## Table of band gap and ionisation energy for single layers

Listed here are 12 single layers together with their band gap and ionisation energy. All values were obtained from PBE+D3 calculations carried out in GPAW 26.7.0. Structural relaxation preceded the calculations and was carried out with PBE+D3(BJ).

```
crystal   band gap (eV)  ionisation energy (eV)
As2Te3              0.7                     4.7
CuTe2Cl             0.7                     4.7
Bi3SbTe6            1.0                     5.0
GaIn2Se3            1.6                     5.6
CuAgI2              1.8                     5.0
SiP                 2.0                     5.6
BiSbI6              2.3                     6.2
ZnSe                2.4                     5.9
CdHgCl4             2.8                     7.7
Mg2SnBr6            2.9                     6.3
Li2TeO3             3.9                     5.4
MgZnCl4             4.6                     7.9
```

In most cases, a crystal with a larger band gap than another also has the higher ionisation energy of the two. Compared with BiSbI6, Li2TeO3 has a larger band gap (3.9 eV versus 2.3 eV) but a lower ionisation energy (5.4 eV versus 6.2 eV), contrary to the general pattern.